The table below gives the distance to the site's neighbours and change in volume per atom of 20 point defects in crystals that contain oxygen. All values come from CHGNet 0.3.0 calculations carried out in the chgnet package.

| crystal | crystal structure | defect | mean distance to neighbours (Å) | change in volume (%) |
|---|---|---|---|---|
| MgZn4O5 | R3m | Mn-doped, cell of 30 atoms | 2.0763 | 0.82 |
| Ag2SO3 | P2_1/c | Ga-doped, cell of 48 atoms | 1.8144 | 1.56 |
| GeO2 | P3_121 | 16.7% N | 1.8582 | -2.14 |
| BeO | wurtzite | 4.17% P | 1.9622 | 5.40 |
| V2In2S3O3 | C2 | 11.1% Cl | 2.7988 | 1.27 |
| SiGeO4 | C2 | 4.17% N | 1.6885 | -0.76 |
| Zn3Cd2O5 | I-4m2 | 6.67% In | 2.0997 | 0.97 |
| SrCeO3 | P3m1 | Sc-doped, cell of 30 atoms | 2.2636 | -1.97 |
| GaInO3 | R3c | 25% Cd | 2.3307 | 1.16 |
| AlGaO3 | C2/m | 16.7% Pb | 2.1328 | 3.93 |
| MgZn3O4 | Cm | Mn-doped, −2.4% biaxial strain in the (11-20) plane, cell of 32 atoms | 2.0500 | 0.63 |
| TeO3 | R-3c | F-doped, cell of 32 atoms | 2.0923 | 1.72 |
| Sc2Si2O7 | C2/m | 25% Mg | 2.1534 | -0.47 |
| LaVO4 | P2_1/c | Nb-doped, cell of 24 atoms | 1.8856 | 1.87 |
| RuO2 | rutile | 25% N | 1.9247 | 2.08 |
| BaCuO2 | Cmcm | 25% N | 1.8639 | 1.94 |
| ZrHf3O8 | Pmm2 | 12.5% N | 2.1485 | 0.35 |
| SnO2 | Pa-3 | In-doped, cell of 24 atoms | 2.1923 | 0.08 |
| CdH2O2 | Cm | Mg-doped, cell of 30 atoms | 2.1584 | -3.64 |
| In2O3 | R-3c | 3.57% Au | 2.3476 | 0.30 |

The data reveal no systematic link between the distance to the site's neighbours and the change in volume per atom. The change in volume per atom spans a range from -3.64 % for Mg-doped CdH2O2 to 5.40 % for BeO with 4.17% P. A near match in distance to the site's neighbours between AlGaO3 with 16.7% Pb (2.1328 Å) and Sc2Si2O7 with 25% Mg (2.1534 Å) does not carry over to the change in volume per atom, which is 3.93 % for the one and -0.47 % for the other.